## Point defects in crystals that contain molybdenum: distance to the site's neighbours, change in volume per atom and density of states near the Fermi level

Listed below are 14 point defects in crystals that contain molybdenum together with their distance to the site's neighbours, change in volume per atom and density of states near the Fermi level, as calculated in VASP at the r2SCAN+D3(BJ) level.

```
crystal     crystal structure                      defect  mean distance to neighbours (Å)  change in volume (%)  DOS within 0.4 eV of the Fermi level (states/eV per atom)
NbMoSe4                 P-6m2                      25% Bi                            2.970                  4.62                                                      0.678
TiMo3Te8                   Pm                    6.25% Bi                            2.904                  0.31                                                      0.467
MoTe2                  P2_1/m                    12.5% Bi                            2.837                 -1.39                                                      0.378
TaMoSe4                 P-3m1   I-doped, cell of 36 atoms                            2.812                  1.05                                                      0.304
MoTeSe                     Pm                    12.5% Sb                            2.748                 -0.52                                                      0.356
TiTaMo2S8                Pmm2  As-doped, cell of 48 atoms                            2.666                  0.30                                                      0.454
TaMo3S8                 P-6m2  Br-doped, cell of 36 atoms                            2.623                  0.30                                                      0.306
TaMoSeS3                 P3m1  In-doped, cell of 24 atoms                            2.576                  2.41                                                      0.170
TaMoSe3S                 P3m1  As-doped, cell of 24 atoms                            2.552                  0.82                                                      0.343
NbMo3Se8                P-6m2  As-doped, cell of 36 atoms                            2.528                 -0.51                                                      0.333
TaMoTeS3                 P3m1   P-doped, cell of 24 atoms                            2.457                 -0.09                                                      0.353
Mo4Te5Se3                  Pm                       10% P                            2.418                 -2.19                                                      0.311
NbW2MoSe8                Pmm2   S-doped, cell of 24 atoms                            2.416                 -0.73                                                      0.258
TiMoTe2Se2               P3m1   P-doped, cell of 24 atoms                            2.391                 -1.19                                                      0.300
```

Of the crystals listed, NbMoSe4 with 25% Bi has the highest density of states near the Fermi level (0.678 states/eV per atom) and In-doped TaMoSeS3 the lowest (0.170 states/eV per atom). As a general trend, a crystal with a larger distance to the site's neighbours tends to have a higher density of states near the Fermi level too. One case running against this is I-doped TaMoSe4, whose distance to the site's neighbours (2.812 Å) exceeds that of P-doped TaMoTeS3 (2.457 Å) while its density of states near the Fermi level (0.304 states/eV per atom) is lower than that of P-doped TaMoTeS3 (0.353 states/eV per atom). Another counter-example is given by In-doped TaMoSeS3 and Mo4Te5Se3 with 10% P. Although In-doped TaMoSeS3 has a larger distance to the site's neighbours (2.576 Å, against 2.418 Å for Mo4Te5Se3 with 10% P), its density of states near the Fermi level of 0.170 states/eV per atom is lower than the 0.311 states/eV per atom found for Mo4Te5Se3 with 10% P.